Minimum direct gaps across a set of crystals that contain gold

We calculated the minimum direct gaps of 6 crystals that contain gold with LDA, using FLEUR MaX-R8.1. The results are shown in the table below. These calculations did not relax the structures themselves. The structures had already been relaxed with r2SCAN+D3(BJ). The mean atomic mass in the table comes from the formula of each crystal, not from the calculations.

| crystal | structure | minimum direct gap (eV) | mean atomic mass (u) |
|---|---|---|---|
| AuI | P4_2/ncm | 1.591 | 161.94 |
| AuBr | P4_2/ncm | 1.389 | 138.44 |
| AuBiCl4 | Cmmm | 0.805 | 91.29 |
| AuBiF4 | Cmmm | 0.300 | 80.32 |
| AuCl3 | P2_1/c | 1.198 | 75.83 |
| AuSbF4 | Cmmm | 0.502 | 65.79 |

There is a tendency in the table: where the minimum direct gap is larger, the mean atomic mass is usually higher as well. It is a tendency, not a strict law, so some crystals may not follow it. AuCl3 does not follow this pattern. Its minimum direct gap of 1.198 eV is larger than the 0.805 eV of AuBiCl4, yet its mean atomic mass, 75.83 u, is lower than that of AuBiCl4 (91.29 u).